## Crystals of four elements, calculated band gap, bulk modulus and Debye temperature

Unnamed-code calculations with r2SCAN give the band gap, bulk modulus and Debye temperature listed here for 18 crystals of four elements.

```
crystal       structure  band gap (eV)  bulk modulus (GPa)  elastic Debye temperature (K)
Y3Au3Se4S2           R3           0.20               49.41                          167.1
Cs3Rb2Ca2As3       Imm2           0.64               20.25                          172.1
LiIn2BiS2         I-4m2           0.00               36.58                          193.4
Zn5HgTe5S          P3m1           0.27               49.87                          210.4
Mg2GaAgSe4        I-42m           2.00               52.87                          228.0
BaSrPCl          P4/mmm           0.00               39.40                          264.1
Th2BrN2Cl        P2_1/m           2.91               66.09                          266.8
TiNiWMo           F-43m           0.00              227.38                          368.4
AlIn2BP4             Cm           0.46               83.47                          408.4
FeCoRuGe           R-3m           0.00              224.09                          442.4
Sr2LiReO6         Fm-3m           2.13              105.12                          443.2
Mg2Bi3SbO12        Cmm2           0.34              151.68                          465.0
TaAl5CuW         P4/mmm           0.00              156.30                          479.8
BaCaHf2O6        P4/mmm           4.24              172.87                          494.2
Zr3HfAl2C2         P3m1           0.00              134.11                          510.1
KLaSn2O6         P4/mmm           2.28              167.75                          540.6
Gd3YSc4O12           Pm           4.51              177.52                          541.0
ZrTiAl4O10         Amm2           3.63              186.82                          713.8
```

- The Debye temperature is highest for ZrTiAl4O10, at 713.8 K, and lowest for Y3Au3Se4S2, at 167.1 K.
- Crystals with a higher bulk modulus mostly have a higher Debye temperature as well.
- TiNiWMo does not fit this trend. Its bulk modulus is higher than that of Zr3HfAl2C2 (227.38 GPa against 134.11 GPa), yet its Debye temperature is lower (368.4 K against 510.1 K).
- Averaged over the 3 crystals that contain sulfur, the Debye temperature is 190.3 K. The remaining crystals average 422.5 K.